For 11 crystals that contain nitrogen, we report the bulk modulus, density and Young's modulus as obtained from calculations with r2SCAN, run in the unnamed code.

| crystal | structure | bulk modulus (GPa) | density (g/cm³) | Young's modulus (GPa) |
|---|---|---|---|---|
| Sc6In2CN | Fm-3m | 108.6 | 4.795 | 211 |
| TiNb3C2N2 | P-6m2 | 304.9 | 7.373 | 338 |
| Ta2NbN3 | R32 | 350.7 | 12.733 | 606 |
| Ta2MoN3 | P-6 | 311.0 | 12.338 | 370 |
| Sn3N4 | I-43d | 92.2 | 6.573 | 124 |
| TiV2MoN4 | P3m1 | 334.3 | 6.819 | 550 |
| CrN | I4/mmm | 270.1 | 6.123 | 467 |
| Sr6AlGaN6 | P-6 | 65.4 | 4.369 | 99 |
| TiMoN2 | P6_3/mmc | 324.8 | 7.277 | 526 |
| Zr2TiTaN4 | P4/mmm | 289.4 | 8.739 | 418 |
| TiNbCN | P4/mmm | 301.2 | 6.648 | 491 |

Across the table, crystals with a higher density tend to have a higher bulk modulus as well, although the trend is not strict. An example that runs the other way is Zr2TiTaN4, whose density of 8.739 g/cm³ is higher than the 6.819 g/cm³ of TiV2MoN4, while its bulk modulus, 289.4 GPa, is lower than the 334.3 GPa found for TiV2MoN4. Splitting the table into the 3 crystals that contain tantalum and all others gives mean densities of 11.270 g/cm³ and 6.247 g/cm³, respectively.